The following table gives calculated values for the minimum direct gap and ionisation energy of 9 films with (001) faces. The calculations were carried out in Quantum ESPRESSO with WC. The crystal structures used here had previously been relaxed with r2SCAN.

| crystal | crystal structure | film | minimum direct gap (eV) | ionisation energy (eV) |
|---|---|---|---|---|
| ZnWO4(001) | P2/c | 12.3 Å | 3.00 | 7.7 |
| MgO(001) | rock salt | 6.3 Å | 3.59 | 5.2 |
| HfMoN2O2(001) | C2/m | 13.0 Å | 1.31 | 7.0 |
| NaH(001) | rock salt | 7.2 Å | 4.35 | 4.1 |
| CaMoO4(001) | I4_1/a | 5.7 Å | 3.63 | 7.3 |
| Li4PH(001) | I4_1/a | 12.1 Å | 1.50 | 3.4 |
| BiPO4(001) | Cmcm | 10.8 Å | 3.85 | 7.2 |
| Ta2O5(001) | C2/c | 8.0 Å | 3.10 | 8.3 |
| SrZrO3(001) | Pnma | 8.6 Å | 3.52 | 5.8 |

If we compare minimum direct gap and ionisation energy, no consistent pattern emerges in this set. The minimum direct gap ranges from 1.31 eV for HfMoN2O2(001) to 4.35 eV for NaH(001).